**Defect formation energy, outward shift of the neighbours and gap between filled and empty levels of point defects in crystals that contain silicon from calculation**

We calculated the defect formation energy, outward shift of the neighbours and gap between filled and empty levels of 8 point defects in crystals that contain silicon with PBE in the unnamed code. The results are collected in the table.

| crystal | crystal structure | defect | defect formation energy (eV) | mean outward shift of neighbours (Å) | gap between filled and empty levels (eV) |
|---|---|---|---|---|---|
| SiGe4Sn3 | Cm | Sn vacancy (site 2 of 3), cell of 31 atoms | 1.7 | -0.3 | 0.0 |
| SiGe11 | Cm | Ge vacancy (site 2 of 11), cell of 23 atoms | 2.2 | -0.1 | 0.0 |
| Si8Ge3Sn | Cm | Si vacancy (site 4 of 8), cell of 23 atoms | 2.5 | -0.1 | 0.0 |
| HfPdSi | Pnma | Pd vacancy, cell of 23 atoms | 2.7 | 0.0 | 0.0 |
| SiGe3 | R-3m | Ge-on-Si antisite, cell of 72 atoms | -0.1 | 0.0 | 0.3 |
| Si9Ge3N16 | P1 | Ge-on-Si antisite (site 9 of 9), cell of 28 atoms | 2.5 | 0.1 | 3.7 |
| SnSiO4 | P-42_1m | Sn-on-Si antisite, cell of 24 atoms | 3.3 | 0.2 | 2.0 |
| SiC | P6_3mc | Si vacancy (site 2 of 2), cell of 31 atoms | 6.2 | 0.3 | 0.4 |

Crystals with a larger outward shift of the neighbours mostly have a larger gap between filled and empty levels as well. The Si vacancy in SiC and the Ge-on-Si antisite in Si9Ge3N16 run against this tendency. The outward shift of the neighbours is 0.3 Å for the Si vacancy in SiC and 0.1 Å for the Ge-on-Si antisite in Si9Ge3N16, but the gap between filled and empty levels of the Si vacancy in SiC, 0.4 eV, is smaller than that of the Ge-on-Si antisite in Si9Ge3N16, 3.7 eV.

The defects carry no charge, and the pure elements serve as the reservoir for exchanged atoms in the energies.